For 9 crystals of two elements I give here the density and mean nearest-neighbour distance. The values come from my own calculations with PBEsol, run in VASP. The mean atomic mass in the table is not a result of the calculations. It follows directly from the formula.

| crystal | mean atomic mass (u) | density (g/cm³) | mean nearest-neighbour distance (Å) |
|---|---|---|---|
| GePb5 (P3m1) | 185 | 8.102 | 2.861 |
| Zr9Pd11 (I4/m) | 100 | 9.227 | 2.752 |
| NaAs (P2_12_12_1) | 49 | 3.406 | 2.703 |
| Ni3Pt2 (C2/m) | 113 | 15.176 | 2.535 |
| Pt2Ge (Pnma) | 154 | 16.721 | 2.453 |
| Mn3Pt (P6_3/mmc) | 90 | 13.006 | 2.402 |
| Be3Ni (Cu3Au type) | 21 | 4.274 | 2.275 |
| Ta5N6 (P6_3/mcm) | 90 | 13.695 | 2.138 |
| TiC2 (P6/mmm) | 24 | 5.176 | 1.834 |

No crystal here exceeds the mean nearest-neighbour distance of GePb5, which is 2.861 Å, and none falls below that of TiC2, which is 1.834 Å. On the whole, the mean atomic mass is higher where the mean nearest-neighbour distance is larger. Zr9Pd11 has a larger mean nearest-neighbour distance than Pt2Ge (2.752 Å against 2.453 Å), yet its mean atomic mass is lower: 100 u against 154 u.